Calculated minimum direct gaps for crystals that contain gallium

Using GPAW with PBE0@PBE, we obtained the minimum direct gaps of 15 crystals that contain gallium, listed in the table below. Structures used here come from earlier relaxations with PBEsol. Unlike the other columns, the mean atomic mass comes from the formula and not from the calculations.

| crystal | structure | minimum direct gap (eV) | mean atomic mass (u) |
|---|---|---|---|
| CsGaSe3 | P2_1/c | 3.46 | 87.9 |
| GaAlSb2 | P-4m2 | 1.79 | 85.1 |
| GaIn2BAs4 | I-4 | 1.69 | 76.2 |
| Ga5InAs6 | Cm | 1.50 | 76.1 |
| SrGa2As2 | P2_1/c | 2.54 | 75.4 |
| GaInHgS4 | Aem2 | 2.52 | 73.3 |
| AlGa2InAs4 | I-42m | 1.82 | 72.6 |
| AlGaSbP | R3m | 1.69 | 62.4 |
| GaAlAs2 | P-4m2 | 2.46 | 61.6 |
| GaP | R-3m | 2.56 | 50.3 |
| AlGaIn2N4 | I-4 | 2.65 | 47.8 |
| AlGa3P4 | Pmm2 | 2.91 | 45.0 |
| LiGaS2 | Pna2_1 | 4.83 | 35.2 |
| Al2GaInO6 | Cm | 5.32 | 33.5 |
| Mg2Al3GaO8 | Cm | 5.85 | 23.4 |

Crystals with a larger minimum direct gap mostly have a lower mean atomic mass. Compare CsGaSe3 and AlGaSbP: the minimum direct gap is 3.46 eV for CsGaSe3 and 1.69 eV for AlGaSbP, while the mean atomic mass is 87.9 u and 62.4 u. Against the tendency, the mean atomic mass of CsGaSe3 is higher. Of all entries, Mg2Al3GaO8 has the largest minimum direct gap, 5.85 eV, and Ga5InAs6 the smallest, 1.50 eV.